Table of band gap and formation energy for crystals that contain oxygen

For 6 crystals that contain oxygen I calculated the band gap and formation energy with PBEsol in ABINIT. The results are in the table that follows.

| crystal | band gap (eV) | formation energy (eV/atom) |
|---|---|---|
| TiTaO4 (Cmmm) | 0.0 | -2.951 |
| TcO2 (fluorite) | 0.0 | -1.232 |
| Cs2TaNbO6 (P4/mmm) | 1.3 | -2.443 |
| PbTiO3 (cubic perovskite) | 1.6 | -2.376 |
| KLiTa2O6 (R32) | 2.6 | -2.707 |
| KTaO3 (R-3) | 4.6 | -2.716 |

Comparing formation energy with band gap across these crystals gives no recognisable trend.